Here we have calculated the longitudinal speed of sound, maximum atomic spin moment and Young's modulus for 8 crystals that contain manganese, using PBE as the method and CP2K as the program, and collected the results in a table.

```
crystal	structure	longitudinal speed of sound (km/s)	max. spin moment of an atom (μB)	Young's modulus (GPa)
Mn3Sb	Cu3Au type	5.88	2.1	233.70
MnIrSb	half-Heusler	4.16	3.8	112.99
MnPd	P4/mmm	4.81	4.3	134.74
MnPtSb	half-Heusler	3.80	4.5	83.60
MnCdS2	P-3m1	4.60	4.7	58.02
MnS	rock salt	5.10	4.7	96.70
MnZnSO	P3m1	5.42	4.8	74.16
MnF2	rutile	5.67	4.9	74.98
```

The Young's modulus and the maximum atomic spin moment generally move in opposite directions here: where the Young's modulus is higher, the maximum atomic spin moment is usually smaller. Not every pair follows the trend, however. MnF2 has a higher Young's modulus than MnCdS2, with 74.98 GPa compared with 58.02 GPa, but its maximum atomic spin moment of 4.9 μB is larger than the 4.7 μB of MnCdS2.